### Poisson's ratio and longitudinal speed of sound for a set of crystals of space group I4/mcm

For 8 crystals of space group I4/mcm I computed Poisson's ratio and longitudinal speed of sound at the PBEsol level in the unnamed code. The table gives the values.

```
crystal,Poisson's ratio,longitudinal speed of sound (km/s)
CoGe2,0.28,5.581
Th2GaH4,0.25,4.440
Th2Cu,0.32,3.259
Ba3GaO5,0.31,4.404
SrB2C2,0.21,8.309
Ba3AlO5,0.29,4.697
RuGe2,0.29,5.619
Th2Sn,0.30,3.476
```

The longitudinal speed of sound and the Poisson's ratio tend to move in opposite directions: a higher longitudinal speed of sound usually comes with a lower Poisson's ratio. An exception is RuGe2: its longitudinal speed of sound (5.619 km/s) is higher than that of Th2GaH4 (4.440 km/s), yet its Poisson's ratio (0.29) is higher than that of Th2GaH4 (0.25). The highest Poisson's ratio in the table belongs to Th2Cu (0.32), the lowest to SrB2C2 (0.21).